**Work function, surface energy and mean nearest-neighbour distance in films that contain silicon**

The table below lists 14 films that contain silicon. For each crystal it gives the work function, surface energy and mean nearest-neighbour distance. All values were calculated with r2SCAN in the unnamed code.

| crystal | crystal structure | film | work function (eV) | surface energy (J/m²) | mean nearest-neighbour distance (Å) |
|---|---|---|---|---|---|
| Si3C(11-20) | R3m | 8.2 Å | 4.85 | 1.026 | 1.989 |
| W2SiC(11-20) | P-6m2 | 8.9 Å | 4.49 | 2.693 | 2.211 |
| CoNi2Si6(100) | Immm | 7.6 Å | 5.00 | 1.578 | 2.302 |
| NiSi2(110) | fluorite | 7.6 Å | 4.61 | 1.232 | 2.306 |
| RuSi(001) | P2_13 | 11.8 Å | 4.62 | 2.292 | 2.393 |
| TiSi(100) | Pnma | 9.7 Å | 2.91 | 2.471 | 2.451 |
| YCu2Si2(100) | I4/mmm | 3.9 Å | 4.02 | 1.698 | 2.451 |
| TiNbSi4(010) | Amm2 | 5.3 Å | 4.58 | 2.068 | 2.477 |
| TiTaSi4(100) | Amm2 | 5.3 Å | 4.68 | 2.043 | 2.477 |
| TiSiGe(110) | F222 | 4.2 Å | 3.88 | 1.703 | 2.492 |
| W2MoSi6(001) | C2/m | 17.9 Å | 3.97 | 2.937 | 2.551 |
| MoSiSn(0001) | P3_212 | 7.0 Å | 4.29 | 1.345 | 2.551 |
| Y2Sc2Si3(11-20) | P-6m2 | 7.1 Å | 3.71 | 1.131 | 2.662 |
| Y2AlSi2(100) | Immm | 12.2 Å | 3.57 | 1.486 | 2.667 |

The mean nearest-neighbour distance and the work function tend to move in opposite directions. Where the mean nearest-neighbour distance is larger, the work function is usually smaller. A few crystals may not follow this. The trend has exceptions, and MoSiSn(0001) and TiSi(100) are one example. MoSiSn(0001) has a larger mean nearest-neighbour distance than TiSi(100) (2.551 Å versus 2.451 Å). Still, the work function of MoSiSn(0001) is larger (4.29 eV versus 2.91 eV). Look at TiSi(100) and TiNbSi4(010). They nearly share the same mean nearest-neighbour distance: 2.451 Å against 2.477 Å. But the work function of TiSi(100) is 2.91 eV, while that of TiNbSi4(010) is 4.58 eV.